In this section we look at 9 crystals that contain nickel, whose density of states near the Fermi level, net spin moment per atom and formation energy were calculated with LDA in SIESTA 5.4.2 and are given in the table below. The mean atomic mass in the table is not a result of the calculations but follows directly from the formula.

\begin{tabular}{lrrrr}
\hline
crystal & mean atomic mass (u) & DOS within 0.2 eV of the Fermi level (states/eV per atom) & net moment per atom (μB) & formation energy (eV/atom) \\
\hline
CoNi2Pd (P2/m) & 70.7 & 1.357 & 0.82 & 0.10 \\
FeNi4 (Immm) & 58.1 & 1.188 & 0.97 & -0.03 \\
Fe4CoNiPt2 (R3m) & 91.4 & 0.973 & 1.77 & 0.05 \\
Fe4Co3Ni (Im-3m) & 57.4 & 1.159 & 2.04 & 0.05 \\
Ni6Pt (C2/m) & 78.2 & 1.658 & 0.56 & 0.01 \\
Mn2FeNi3 (Cmmm) & 57.0 & 1.374 & 0.60 & 0.02 \\
Mn2Fe4CoNi (R3m) & 56.4 & 1.528 & 1.47 & 0.12 \\
Co4NiCu2Ru (P2/m) & 65.3 & 1.439 & 0.74 & 0.20 \\
CoNi2Pd (R3m) & 70.7 & 1.245 & 0.79 & 0.11 \\
\hline
\end{tabular}

The net spin moment per atom is largest for Fe4Co3Ni, where it reaches 2.04 μB, and smallest for Ni6Pt, where it comes to 0.56 μB. In most cases, a crystal with a higher density of states near the Fermi level has a smaller net spin moment per atom, though this should be read as a tendency rather than a strict rule. Mn2Fe4CoNi is one case that doesn't fit. Its density of states near the Fermi level of 1.528 states/eV per atom is higher than the 1.245 states/eV per atom of CoNi2Pd (R3m). Its net spin moment per atom of 1.47 μB is larger than the 0.79 μB of CoNi2Pd (R3m). If we separate out the 5 crystals that contain iron, their mean net spin moment per atom comes to 1.37 μB, compared with 0.73 μB for the others.